The table below lists the volume per atom and density of 7 crystals of space group Fd-3m, calculated with PET-MAD-S 1.6 in UPET 0.3.1. The column for mean atomic mass came from the formula alone, not from the calculations.

```
crystal,volume per atom (Å³),mean atomic mass (u),density (g/cm³)
La2Ti2O7,12.864,44.14,5.70
In2Ge2O7,10.484,44.26,7.01
Ti2Ni,14.810,51.48,5.77
La2Zr2O7,14.304,52.02,6.04
Sr2Ta2O7,13.718,59.01,7.14
La2Hf2O7,14.139,67.89,7.97
ZnCd,18.176,88.89,8.12
```

At the top of the range for density was ZnCd with 8.12 g/cm³. At the bottom was La2Ti2O7 with 5.70 g/cm³. There was a general trend in the table for the mean atomic mass to be higher when the density was higher. The trend did not hold for In2Ge2O7 and Ti2Ni: In2Ge2O7 had the higher density (7.01 g/cm³, against 5.77 g/cm³ for Ti2Ni), but its mean atomic mass, 44.26 u, was lower than that of Ti2Ni, 51.48 u. For Ti2Ni the mean atomic mass was higher than for In2Ge2O7, yet the density was lower. This followed from the volume per atom, which was 14.810 Å³ for Ti2Ni and 10.484 Å³ for In2Ge2O7.